Minimum direct gaps across crystals that contain germanium

This section reports the minimum direct gaps of 13 crystals that contain germanium. The values were computed at the WC level using FLEUR. Each crystal structure had first been relaxed using PBE. Unlike the other columns, the mean atomic mass comes from the formula alone.

```
crystal,minimum direct gap (eV),mean atomic mass (u)
SrGaGeH (P3m1),0.3,58
Si3GeO8 (Cmmm),3.5,24
TiGeO3 (cubic perovskite),2.1,34
Ge3N4 (Fd-3m),1.8,39
ZrGeO4 (P-4m2),0.9,38
ZnGeN2 (R-3m),0.9,42
TiGeO4 (Cmmm),1.1,31
GeTe (rock salt),0.4,100
Si2GeSnO8 (Pm),2.0,31
RbGeIBr2 (P4/mmm),0.4,89
Si3GeO8 (P2/m),3.5,24
GePb2SeS2 (P3m1),0.4,105
TiGe (zinc blende),0.2,60
```

The minimum direct gap and the mean atomic mass tend to move in opposite directions. GePb2SeS2 and TiGe run against this tendency. GePb2SeS2 has the larger minimum direct gap (0.4 eV against 0.2 eV), yet its mean atomic mass is higher (105 u against 60 u). A mean minimum direct gap of 3.0 eV is found for the 3 crystals that contain silicon. The rest of the table gives a mean of 0.9 eV.